This table gathers calculated values of mean nearest-neighbour distance, electronic permittivity and effective hole mass for 9 crystals of 5 elements. The calculations used r2SCAN and were run in the unnamed plane-wave code. These results do not tell us if every crystal listed can be made. Some exist only on paper.

| crystal | structure | mean nearest-neighbour distance (Å) | electronic relative permittivity | hole mass (mₑ) |
|---|---|---|---|---|
| Mg2GeSnAs3P | P1 | 2.4543 | 9.5 | 0.2 |
| MgCu2SiSe2S2 | Fmm2 | 2.2628 | 6.6 | 0.6 |
| ZnCu2SiSeS3 | Cm | 2.2276 | 7.1 | 0.6 |
| CaCu2SiSeS3 | Cm | 2.2642 | 6.4 | 0.7 |
| GaAg2BSe3S | P1 | 2.1866 | 7.6 | 0.8 |
| Zn2AlAgSe2S2 | Fmm2 | 2.3548 | 5.9 | 0.9 |
| BaSrZrTiO6 | F-43m | 2.1630 | 5.0 | 1.2 |
| NaCdAgSiS4 | I-4 | 2.3129 | 4.8 | 1.3 |
| CaMgAlAgS4 | I-4 | 2.3839 | 4.4 | 1.9 |

The electronic permittivity is highest for Mg2GeSnAs3P (9.5) and lowest for CaMgAlAgS4 (4.4). As a general tendency, the electronic permittivity is lower in crystals whose effective hole mass is larger. For GaAg2BSe3S and MgCu2SiSe2S2 the pattern is reversed: GaAg2BSe3S leads in effective hole mass (0.8 mₑ against 0.6 mₑ), yet its electronic permittivity is higher (7.6 against 6.6).